The following table gives calculated values for 7 crystals of space group P422: the transverse speed of sound and bulk modulus, obtained with SevenNet-l3i5 in SevenNet.

\begin{tabular}{lrr}
\hline
crystal & transverse speed of sound (km/s) & bulk modulus (GPa) \\
\hline
ZrMoSe8 & 1.7 & 32 \\
ZrMoS8 & 2.6 & 51 \\
TaNbS8 & 2.5 & 55 \\
Hf8Al3Ga & 1.8 & 113 \\
Hf8AlGa3 & 1.8 & 121 \\
Cr8B3C & 4.3 & 287 \\
Cr8BC3 & 4.4 & 297 \\
\hline
\end{tabular}

With 4.4 km/s, the transverse speed of sound of Cr8BC3 is the highest in the table. The transverse speed of sound of ZrMoSe8, 1.7 km/s, is the lowest. Crystals with a higher bulk modulus tend to have a higher transverse speed of sound as well, though not without exception. An exception can be seen in Hf8AlGa3 and ZrMoS8. With a bulk modulus of 121 GPa against 51 GPa, Hf8AlGa3 has the higher bulk modulus, and still its transverse speed of sound is lower: 1.8 km/s against 2.6 km/s for ZrMoS8.